I ran SevenNet-0 calculations in SevenNet 0.13.0 for 12 crystals of space group R3, and the table gives the transverse speed of sound, elastic constant C44 and formation energy that came out of them.

```
crystal,transverse speed of sound (km/s),C44 (GPa),formation energy (eV/atom)
LuAl3O6,4.034,96,-3.15
Co3IrSi4,2.865,76,-0.61
TaWMoN3,2.681,63,-0.52
ScAlBi2O6,2.563,45,-2.26
MgZnGe2O6,3.501,43,-1.88
YScAlInO6,3.603,40,-2.82
Ga5InAs6,2.184,22,-0.32
GaBi3O6,1.426,22,-1.34
KNaSb2O6,2.476,16,-1.67
CsKHfH6O6,1.430,15,-1.74
CsTlPb2F6,1.227,13,-2.30
CsInPb2F6,1.017,10,-2.27
```

If I sort the crystals by transverse speed of sound, the formation energies show no clear pattern along the list. The highest formation energy in the table belongs to Ga5InAs6, at −0.32 eV/atom, and the lowest to LuAl3O6, at −3.15 eV/atom. If I take the 3 crystals that contain aluminium, their formation energies average −2.74 eV/atom. For the rest of the table the average is −1.41 eV/atom.